The following table gives the distance to the site's neighbours and change in volume per atom for 9 point defects in crystals that contain indium. The values are results of MACE-MPA-0+D3(BJ) calculations run in MACE 0.3.16.

```
crystal,crystal structure,defect,mean distance to neighbours (Å),change in volume (%)
In3SbP2,P3m1,"Te-doped, cell of 24 atoms",2.888,2.5
Al5InAs6,Cm,10% Zn,2.471,1.0
ScAlInN3,P-3m1,"C-doped, cell of 48 atoms",2.269,0.3
In4Te2SeS,P3m1,"12.5% Bi, −3% biaxial strain in the (0001) plane",2.878,0.2
Al5InP6,Cm,"Ga-doped, cell of 24 atoms",2.374,0.1
GaIn3Te2Se2,P3m1,"Hg-doped, cell of 32 atoms",2.839,-0.4
InBiO3,R32,12.5% Zn,2.212,-1.2
In2O3,R-3c,6.25% Cu,2.122,-1.2
Al3GaIn2N6,P31m,"Zn-doped, cell of 36 atoms",2.036,-1.3
```

Of all crystals listed, Te-doped In3SbP2 shows the largest distance to the site's neighbours (2.888 Å). At the other end of the range stands Zn-doped Al3GaIn2N6, with 2.036 Å. As a rule, though not without exceptions, a larger distance to the site's neighbours is accompanied by a larger change in volume per atom. A counterexample is provided by Hg-doped GaIn3Te2Se2 and C-doped ScAlInN3. The former has the larger distance to the site's neighbours, 2.839 Å as opposed to 2.269 Å, but the smaller change in volume per atom, -0.4 % as opposed to 0.3 %. Averaged over the 4 crystals that contain aluminium, the distance to the site's neighbours is 2.288 Å. The average for the other crystals is 2.588 Å. A similar distance to the site's neighbours does not imply a similar change in volume per atom. For Te-doped In3SbP2 and In4Te2SeS with 12.5% Bi, the distance to the site's neighbours is 2.888 Å and 2.878 Å, respectively, while the change in volume per atom is 2.5 % and 0.2 %.